## Calculated mean nearest-neighbour distance and density for crystals of four elements

For 13 crystals of four elements we calculated the mean nearest-neighbour distance and density with MACE-MPA-0, using MACE, and the results are collected in the following table. Unlike the other columns, the mean atomic mass is not calculated here but taken from the formula.

<table>
<tr><th>crystal</th><th>structure</th><th>mean atomic mass (u)</th><th>mean nearest-neighbour distance (Å)</th><th>density (g/cm³)</th></tr>
<tr><td>MnNiB2P2</td><td>Pm</td><td>32.9</td><td>2.016</td><td>5.2</td></tr>
<tr><td>SrCaCu3O5</td><td>Imm2</td><td>39.8</td><td>2.065</td><td>5.4</td></tr>
<tr><td>CrWMo2N4</td><td>P3m1</td><td>60.5</td><td>2.134</td><td>10.4</td></tr>
<tr><td>BaCaTiO4</td><td>I4mm</td><td>41.3</td><td>2.139</td><td>4.8</td></tr>
<tr><td>Sr2TaGaO6</td><td>Fm-3m</td><td>52.2</td><td>2.159</td><td>6.8</td></tr>
<tr><td>Ti3Al2Mo3C4</td><td>P3m1</td><td>44.5</td><td>2.211</td><td>6.0</td></tr>
<tr><td>Ti4Ni3RuSi4</td><td>Pm</td><td>48.4</td><td>2.417</td><td>5.9</td></tr>
<tr><td>Ga3In3As2P4</td><td>Cm</td><td>68.9</td><td>2.460</td><td>4.6</td></tr>
<tr><td>Al2Ga3Sb3As2</td><td>R3m</td><td>77.8</td><td>2.571</td><td>4.7</td></tr>
<tr><td>Ca3NbAs2C</td><td>P-6m2</td><td>53.6</td><td>2.629</td><td>3.9</td></tr>
<tr><td>CoNiPdPt</td><td>Pmmm</td><td>104.8</td><td>2.645</td><td>12.9</td></tr>
<tr><td>TiNbAlRu</td><td>F-43m</td><td>67.2</td><td>2.752</td><td>7.0</td></tr>
<tr><td>CaLi4HgSn2</td><td>R-3m</td><td>63.2</td><td>2.845</td><td>5.0</td></tr>
</table>

CaLi4HgSn2 has the largest mean nearest-neighbour distance here, 2.845 Å, while MnNiB2P2 has the smallest mean nearest-neighbour distance, 2.016 Å. The mean nearest-neighbour distance and the mean atomic mass mostly rise together here. Not every pair fits. Ti3Al2Mo3C4 has a mean nearest-neighbour distance of 2.211 Å and CrWMo2N4 one of 2.134 Å, so the mean nearest-neighbour distance of Ti3Al2Mo3C4 is larger, but the mean atomic mass of Ti3Al2Mo3C4 is lower: 44.5 u, compared with 60.5 u for CrWMo2N4. We find a further case in CaLi4HgSn2 and Al2Ga3Sb3As2. With 2.845 Å, the mean nearest-neighbour distance of CaLi4HgSn2 is larger than the 2.571 Å of Al2Ga3Sb3As2, yet the mean atomic mass of CaLi4HgSn2, 63.2 u, is lower than that of Al2Ga3Sb3As2, 77.8 u. The mean nearest-neighbour distance is almost identical for Ca3NbAs2C and CoNiPdPt, 2.629 Å against 2.645 Å, yet their mean atomic masses differ clearly, 53.6 u against 104.8 u.

These calculations say nothing about whether every crystal here can be synthesised. Some of them are known only from calculations.